## Worked example: minimum optical phonon frequency, formation energy and volume per atom of crystals of four elements

Consider the following 13 crystals of four elements. Their minimum optical phonon frequency, formation energy and volume per atom were calculated using the unnamed code at the PBE level, and the results are given in the table. Unlike the other columns, the mean atomic mass needs no calculation beyond the formula itself.

| crystal | min. optical phonon at Γ (cm⁻¹) | mean atomic mass (u) | formation energy (eV/atom) | volume per atom (Å³) |
|---|---|---|---|---|
| Sr6SeCN2 (P4/mmm) | −159.8 | 64 | −0.35 | 25.8 |
| BaMgTi2O6 (R3m) | −158.5 | 35 | −2.86 | 12.9 |
| GaSbTeS2 (Imm2) | −137.4 | 77 | −0.19 | 32.3 |
| YScAl2O6 (P2_1/c) | −117.6 | 28 | −3.07 | 11.5 |
| BaSrTi2O6 (P4mm) | −97.3 | 42 | −3.12 | 12.8 |
| TlAuSnF6 (P3m1) | −88.6 | 70 | −1.80 | 17.5 |
| CaZrAg2Pb2 (P-62m) | 13.3 | 127 | −0.19 | 24.3 |
| Ga2In3As2P3 (Cm) | 48.7 | 73 | −0.28 | 25.2 |
| ScNbInC (P6_3mc) | 60.0 | 66 | −0.59 | 17.0 |
| AlGaSbP (P3m1) | 64.5 | 62 | −0.28 | 25.1 |
| Hf2Ge2PI (P4mm) | 67.2 | 110 | −0.53 | 20.7 |
| Mg6Zn2CN (P4/mmm) | 93.4 | 30 | −0.07 | 16.5 |
| LaYNb2O8 (C2) | 96.6 | 45 | −3.15 | 13.5 |

Looking down the formation energy column, the values run from −3.15 eV/atom for LaYNb2O8 up to −0.07 eV/atom for Mg6Zn2CN. As a general tendency, where the formation energy is higher, the volume per atom is larger too. Compare Mg6Zn2CN with Sr6SeCN2. The formation energy of Mg6Zn2CN is higher (−0.07 eV/atom against −0.35 eV/atom), while its volume per atom is smaller (16.5 Å³ against 25.8 Å³). If we group together the 4 crystals that contain oxygen, their formation energies average −3.05 eV/atom. The other crystals average −0.48 eV/atom.

PBE usually gives volumes slightly larger than measured, and so densities slightly too low. If any of the tabulated phonon frequencies is negative, we conclude that the structure is not stable in this form, since a negative value here represents an imaginary frequency. Whether all of these crystals can actually be made is not something these calculations reveal, and some have so far existed only on paper.